Listed below are the ionisation energy, electron affinity and band gap of 8 films that contain nitrogen, each of them calculated at the LDA level with SIESTA. Before these calculations were carried out, the crystal structures had been relaxed with a different method, PBE.

| crystal | crystal structure | film | ionisation energy (eV) | electron affinity (eV) | band gap (eV) |
|---|---|---|---|---|---|
| Si3N4(0001) | P6_3/m | 5.9 Å | 6.3 | 4.12 | 2.2 |
| GaAlN2(11-20) | R3m | 7.9 Å | 5.8 | 4.02 | 1.8 |
| ZnSiN2(11-20) | R3m | 7.7 Å | 5.7 | 4.42 | 1.3 |
| MgGeN2(100) | Pna2_1 | 5.6 Å | 5.1 | 3.63 | 1.4 |
| ScAlN2(11-20) | P3m1 | 5.0 Å | 4.4 | 2.65 | 1.7 |
| Sc2InN3(110) | I4/mmm | 6.9 Å | 4.3 | 3.19 | 1.1 |
| Sc2AlInN4(010) | C2/m | 7.9 Å | 4.1 | 3.50 | 0.6 |
| YScN2(110) | P4/mmm | 4.7 Å | 2.9 | 2.66 | 0.3 |

Looking across the table, the ionisation energy is mostly higher where the electron affinity is larger, even if this does not hold for every pair of crystals. Sc2AlInN4(010) runs against this tendency: its electron affinity of 3.50 eV is larger than that of ScAlN2(11-20) (2.65 eV), yet its ionisation energy, 4.1 eV, is lower than the 4.4 eV found for ScAlN2(11-20). For the 4 crystals that contain scandium, the electron affinity averages 3.00 eV, whereas for the remaining crystals it averages 4.05 eV. The largest electron affinity in the table is found for ZnSiN2(11-20), namely 4.42 eV, and the smallest for ScAlN2(11-20), namely 2.65 eV.